### Computed volume per atom and estimated Vickers hardness for crystals of three elements

The table below lists the volume per atom and estimated Vickers hardness of 10 crystals of three elements, calculated with PET-OMat-S+D3(BJ) in UPET.

```
crystal,structure,volume per atom (Å³),estimated Vickers hardness (GPa)
Si3Ge3N8,C2,10.5,19
Si3Ge3N8,R3,10.5,18
Al3InN4,P-43m,11.6,15
Ge2SnN4,P2_1/m,13.9,9
Ga3AlAs4,P-43m,22.9,6
GaAl3As4,P-43m,22.8,6
Si6GeSn5,P3m1,26.2,5
Ga3InSb4,P-4m2,30.3,4
InAlSb2,P3m1,32.0,3
GaIn3Sb4,P-43m,33.4,3
```

Separating the 4 crystals that contain nitrogen from the remainder gives mean values of the estimated Vickers hardness of 15 GPa and 4 GPa, respectively. As a general tendency, rather than a rule, the crystals with a larger volume per atom are those with a lower estimated Vickers hardness.